We ran LDA (VWN) calculations in FLEUR MaX-R8.1 for 15 crystals that contain magnesium and report their minimum direct gap and effective hole mass in the following table. The crystal structures were relaxed beforehand with PBEsol, a different method from the one used for these values. Unlike the other columns, the mean atomic mass is simply worked out from the formula.

| crystal | structure | minimum direct gap (eV) | mean atomic mass (u) | hole mass (mₑ) |
|---|---|---|---|---|
| Mg3Se2S | P3m1 | 2.4 | 43.8 | 0.6 |
| MgTiO3 | R3m | 3.1 | 24.0 | 1.5 |
| MgAl2C2 | P-3m1 | 3.0 | 20.5 | 0.6 |
| CaMg2Sb2 | P-3m1 | 1.3 | 66.4 | 0.2 |
| MgGeO2 | R-3m | 1.4 | 32.2 | 0.5 |
| MgBeSe2 | R-3m | 1.4 | 47.8 | 0.4 |
| BaMg2Sb2 | P-3m1 | 1.5 | 85.9 | 0.2 |
| Mg3P2 | P-3m1 | 1.7 | 27.0 | 0.3 |
| MgS | rock salt | 3.6 | 28.2 | 0.5 |
| MgCd2S3 | P3m1 | 1.4 | 57.6 | 0.4 |
| Mg3PbSe2S2 | Cmmm | 2.0 | 62.8 | 0.5 |
| MgZnSe2 | P3m1 | 1.5 | 61.9 | 0.3 |
| CaMg2Bi2 | P-3m1 | 0.5 | 101.3 | 0.1 |
| MgZnSe2 | R3m | 1.4 | 61.9 | 0.3 |
| MgTe | wurtzite | 2.3 | 76.0 | 0.4 |

MgS has the largest minimum direct gap in the table, 3.6 eV, and CaMg2Bi2 the smallest, 0.5 eV. In most cases, the crystal with the larger minimum direct gap also has the larger effective hole mass. Against the tendency, the effective hole mass of Mg3P2 is smaller than that of MgGeO2 (0.3 mₑ against 0.5 mₑ), even though Mg3P2 has the larger minimum direct gap (1.7 eV against 1.4 eV). BaMg2Sb2 and MgBeSe2 are another exception. BaMg2Sb2 has the larger minimum direct gap (1.5 eV against 1.4 eV), yet its effective hole mass is smaller than that of MgBeSe2 (0.2 mₑ against 0.4 mₑ).